Unnamed-code calculations with PBEsol gave the defect formation energy and maximum shift of a host atom of the 8 point defects in crystals that contain niobium in the table.

```
crystal     crystal structure                                             defect  defect formation energy (eV)  max. shift of a host atom (Å)
TiNbAl12W2               Pmmm         Al vacancy (site 1 of 6), cell of 31 atoms                          1.02                          0.089
NbMoN2                  P-6m2                       Nb vacancy, cell of 35 atoms                          1.37                          0.093
TaNb3Al12                P2/m  Ta-on-Al antisite (site 3 of 6), cell of 32 atoms                          1.82                          0.058
Ti3NbSi3Ge                 Pm         Si vacancy (site 2 of 3), cell of 31 atoms                          2.39                          0.109
Ta2Nb4C3                   Cm         Ta vacancy (site 2 of 2), cell of 26 atoms                          5.19                          0.088
K2TaNbO6                   Cm          O vacancy (site 4 of 4), cell of 29 atoms                          5.71                          0.148
Ba2NbGaO6              P4/mmm                       Nb vacancy, cell of 39 atoms                         15.34                          0.387
La3NbO7                  Cmcm                       Nb vacancy, cell of 43 atoms                         17.10                          0.386
```

Crystals with a larger maximum shift of a host atom tend to have a higher defect formation energy. An exception: the Al vacancy in TiNbAl12W2 has a larger maximum shift of a host atom than the Ta-on-Al antisite in TaNb3Al12 (0.089 Å against 0.058 Å), yet its defect formation energy is lower (1.02 eV against 1.82 eV). Crystals that contain oxygen (3 in the table) average 12.72 eV in defect formation energy, while the others average 2.36 eV. Of all entries, the Nb vacancy in La3NbO7 reaches the highest defect formation energy, 17.10 eV, while the Al vacancy in TiNbAl12W2 has the lowest defect formation energy, 1.02 eV. Defect energies are given for neutral defects, with atoms exchanged with the pure elements.